Computed values for crystals of space group R3: transverse speed of sound and maximum zone-centre phonon frequency without LO shift

The following table contains the transverse speed of sound and maximum zone-centre phonon frequency without LO shift of 14 crystals of space group R3. None of the values are measured. They were obtained from calculations with MACE-MPA-0 in MACE. The column for mean atomic mass comes from the chemical formula alone and not from the calculations.

```
crystal    transverse speed of sound (km/s)  mean atomic mass (u)  max. phonon at Γ, no LO shift (cm⁻¹)
FeRuBi2O6                               2.2                    67                                   394
LaRu2BiO6                               2.1                    65                                   474
AlGaBi2O6                               2.4                    61                                   647
HfMn2SnO6                               3.2                    50                                   682
ScIn3O6                                 3.2                    49                                   584
ScTi2BiO6                               2.6                    45                                   484
LuYAl2O6                                3.7                    41                                   746
LaAlGa2O6                               3.3                    40                                   676
Nb2GeO6                                 2.7                    39                                   902
MgCdGe2O6                               3.6                    38                                   661
Ti2ZnCdO6                               3.0                    37                                   687
ScAl2GaS6                               3.3                    36                                   343
Sc3InO6                                 4.0                    35                                   607
Ti2AlCuO6                               4.0                    28                                   674
```

A higher transverse speed of sound usually goes together with a lower mean atomic mass in this table. Not every pair follows this rule. With 3.7 km/s against 3.0 km/s, LuYAl2O6 has a higher transverse speed of sound than Ti2ZnCdO6, but its mean atomic mass is higher: 41 u compared with 37 u.